**Calculated band gap and effective hole mass of crystals of four elements**

Listed below are 7 crystals of four elements with their band gap and effective hole mass, as obtained from revPBE calculations in FLEUR MaX-R8.1. The crystal structures used here had been relaxed beforehand with PBEsol. Unlike the other columns, the mean atomic mass is determined by the composition alone and does not come from the calculations.

| crystal | band gap (eV) | hole mass (mₑ) | mean atomic mass (u) |
|---|---|---|---|
| MgCdSn2O6 (R3) | 1.892 | 2.23 | 47.01 |
| Sr2ZnTeO6 (Fm-3m) | 1.547 | 1.10 | 46.42 |
| BaTiPbO4 (I4mm) | 1.643 | 0.76 | 65.20 |
| Al2GaAsP2 (I-4m2) | 1.586 | 0.27 | 43.43 |
| Al2InAsP2 (I-4m2) | 1.605 | 0.26 | 50.94 |
| AlB2PN2 (P3m1) | 0.686 | 0.38 | 17.93 |
| ZrTiPb2O6 (P4/mmm) | 1.704 | 0.45 | 64.95 |

The band gap ranges from 0.686 eV for AlB2PN2 to 1.892 eV for MgCdSn2O6. For most crystals in the table, a higher mean atomic mass is accompanied by a larger band gap.

An exception to this tendency is BaTiPbO4: its mean atomic mass is higher than that of MgCdSn2O6 (65.20 u against 47.01 u), yet its band gap is smaller (1.643 eV against 1.892 eV). The 4 crystals that contain oxygen have a mean band gap of 1.696 eV, the remaining ones a mean of 1.292 eV. It is usually found that revPBE gives band gaps smaller than those measured.